Point defects in crystals that contain tantalum: calculated maximum gap near the Fermi level and maximum atomic spin moment

The table that follows reports the maximum gap near the Fermi level and maximum atomic spin moment of 10 point defects in crystals that contain tantalum, each calculated with PBEsol in SIESTA.

| crystal | crystal structure | defect | max. gap near the Fermi level (eV) | max. spin moment of an atom (μB) |
|---|---|---|---|---|
| LaMg2TaO6 | R-3 | Sr-doped, cell of 40 atoms | 4.139 | 0.07 |
| Li2TaNbO6 | R3 | Li vacancy (site 2 of 2), cell of 39 atoms | 3.270 | 0.10 |
| LiTaO3 | R-3 | Ta interstitial, cell of 41 atoms | 2.240 | 0.14 |
| YTaO4 | P2/c | 25% Hf | 3.365 | 0.29 |
| LaTaO4 | Cmc2_1 | Sn-doped, cell of 24 atoms | 3.057 | 0.53 |
| Y2TaNbO8 | P2 | Y vacancy (site 1 of 2), cell of 23 atoms | 2.717 | 0.55 |
| La2TaNbO8 | C2 | As-doped, cell of 24 atoms | 1.188 | 0.61 |
| Ta2O5 | Pmmn | 5% N | 0.559 | 0.67 |
| NaLiTaNbO6 | R3 | Ta vacancy, cell of 39 atoms | 2.742 | 1.00 |
| Ta3NbO10 | Amm2 | Ta vacancy (site 3 of 3), cell of 27 atoms | 1.255 | 1.28 |

Crystals with a larger maximum gap near the Fermi level tend to have a smaller maximum atomic spin moment. The trend does not hold for Sn-doped LaTaO4 and the Ta interstitial in LiTaO3. Although the maximum gap near the Fermi level of Sn-doped LaTaO4, 3.057 eV, is larger than that of the Ta interstitial in LiTaO3, 2.240 eV, its maximum atomic spin moment is larger, at 0.53 μB against 0.14 μB. The largest maximum gap near the Fermi level in the table belongs to Sr-doped LaMg2TaO6 (4.139 eV), and the smallest belongs to Ta2O5 with 5% N (0.559 eV).